### Calculated maximum zone-centre phonon frequency without LO shift, elastic constant C13, Poisson's ratio and Debye temperature for crystals that contain fluorine

The table below lists the maximum zone-centre phonon frequency without LO shift, elastic constant C13, Poisson's ratio and Debye temperature of 8 crystals that contain fluorine, calculated with PET-OMat-S in UPET 0.3.1.

| crystal | structure | max. phonon at Γ, no LO shift (cm⁻¹) | C13 (GPa) | Poisson's ratio | elastic Debye temperature (K) |
|---|---|---|---|---|---|
| NiWF6 | R-3 | 623.62 | 23.6 | 0.17 | 267.79 |
| SmCoPF | P4/nmm | 374.09 | 97.4 | 0.25 | 433.96 |
| Mg2ScSe3F | P-6m2 | 337.34 | 37.8 | 0.29 | 359.18 |
| TiCoF6 | P4/mmm | 610.94 | 26.2 | 0.31 | 441.69 |
| Li3CoF6 | R-3 | 547.52 | 32.8 | 0.31 | 406.32 |
| CaFeSbF | P4/nmm | 423.38 | 80.3 | 0.37 | 282.58 |
| Ag2F | CdI2 type | 229.63 | 68.8 | 0.39 | 203.03 |
| Mn3ZnF8 | P-42m | 451.63 | 60.1 | 0.39 | 315.24 |

The highest maximum zone-centre phonon frequency without LO shift in the table belongs to NiWF6 (623.62 cm⁻¹), whereas the lowest maximum zone-centre phonon frequency without LO shift is found for Ag2F (229.63 cm⁻¹). In general, the maximum zone-centre phonon frequency without LO shift is lower where the elastic constant C13 is higher. A counterexample is provided by SmCoPF and Ag2F. The former has the higher elastic constant C13, 97.4 GPa as opposed to 68.8 GPa, but the higher maximum zone-centre phonon frequency without LO shift, 374.09 cm⁻¹ as opposed to 229.63 cm⁻¹.